This step of the workflow collects the surface energy and mean nearest-neighbour distance of 11 films with (10-10) faces, each calculated with CHGNet 0.3.0 using the chgnet package.

```
crystal        crystal structure    film  surface energy (J/m²)  mean nearest-neighbour distance (Å)
KAu2(10-10)             P6_3/mmc  15.0 Å                    0.1                                3.014
PdTe2(10-10)           CdI2 type  10.6 Å                    0.2                                2.694
NiTe(10-10)            NiAs type  10.3 Å                    0.3                                2.604
FeTe(10-10)            NiAs type   7.1 Å                    0.3                                2.556
VP(10-10)              NiAs type  10.9 Å                    0.7                                2.356
RhPb(10-10)               P6/mmm   6.5 Å                    0.8                                2.693
ZrN(10-10)             NiAs type   8.2 Å                    1.0                                2.254
NiPdSi(10-10)              P-62m   5.3 Å                    1.1                                2.320
FeGe(10-10)               P6/mmm   5.7 Å                    1.1                                2.390
Fe2Si(10-10)               P-3m1   6.8 Å                    1.3                                2.332
Ni(10-10)                    hcp  17.2 Å                    1.8                                2.455
```

As a general tendency, the mean nearest-neighbour distance and the surface energy move in opposite directions: crystals whose mean nearest-neighbour distance is larger usually have a lower surface energy. ZrN(10-10) and Ni(10-10) are one counterexample. The mean nearest-neighbour distance of Ni(10-10) (2.455 Å) is larger than that of ZrN(10-10) (2.254 Å), but the surface energy of Ni(10-10) (1.8 J/m²) is higher than that of ZrN(10-10) (1.0 J/m²). A further exception concerns RhPb(10-10) and FeTe(10-10). RhPb(10-10) has the larger mean nearest-neighbour distance of the two (2.693 Å against 2.556 Å), yet its surface energy of 0.8 J/m² is higher than the 0.3 J/m² of FeTe(10-10). Looking at the mean nearest-neighbour distance column, KAu2(10-10) comes out on top with 3.014 Å and ZrN(10-10) at the bottom with 2.254 Å.